Crystals that contain oxygen: band gap, mean nearest-neighbour distance and density

The table lists 14 crystals that contain oxygen. For each crystal it gives the band gap, mean nearest-neighbour distance and density. All values were calculated with LDA in Quantum ESPRESSO.

```
crystal	structure	band gap (eV)	mean nearest-neighbour distance (Å)	density (g/cm³)
In2Ge2O7	Fd-3m	1.61	1.93	7.161
MgGa2O4	spinel	3.52	1.96	5.330
GaAgO2	R-3m	0.84	1.99	7.601
NaNbO3	cubic perovskite	1.67	2.12	4.546
ScInO3	P3m1	2.41	2.09	6.138
GeO2	P3_221	3.46	1.74	4.480
SrMg3O4	Pm-3m	2.15	2.26	4.058
CdAs2O6	P-31m	2.14	1.89	6.051
In2CO	P-6m2	0.00	2.21	7.218
Mg2CdO3	P-3m1	2.21	2.13	5.665
LaYO3	P2_1/m	3.92	2.26	6.449
CaFeO3	cubic perovskite	0.00	1.99	4.834
Na2O	Pn-3m	0.67	2.13	1.726
Mg4ZnCdO6	P2/m	2.63	2.09	5.286
```

The highest density belongs to GaAgO2, with 7.601 g/cm³. The lowest belongs to Na2O, with 1.726 g/cm³. Knowing the density does not help to predict the band gap for these crystals. Consider the 3 crystals that contain indium. On average their density is 6.839 g/cm³. The other crystals average 5.093 g/cm³. The density hardly differs between In2Ge2O7 and In2CO. It is 7.161 g/cm³ and 7.218 g/cm³. The band gap is clearly different, at 1.61 eV and 0.00 eV.